Calculations with LDA in SIESTA give the lattice parameter a and minimum optical phonon frequency of 8 crystals with the antifluorite structure, collected in the table.

```
crystal,a (Å),min. optical phonon at Γ (cm⁻¹)
Li2O,4.52,477.6
Co2P,5.06,321.9
Ni2Si,5.20,260.4
Na2O,5.43,255.4
Mg2Ni,5.99,209.2
Pd2Si,5.61,199.9
In2Pd,6.31,137.0
In2Cd,6.74,95.6
```

Crystals with a larger lattice parameter a tend to have a lower minimum optical phonon frequency. The trend does not hold for Mg2Ni and Pd2Si. Although the lattice parameter a of Mg2Ni is larger (5.99 Å versus 5.61 Å), its minimum optical phonon frequency, 209.2 cm⁻¹, is higher than that of Pd2Si, 199.9 cm⁻¹. Among these crystals, the minimum optical phonon frequency of Li2O is highest, at 477.6 cm⁻¹. That of In2Cd is lowest, at 95.6 cm⁻¹.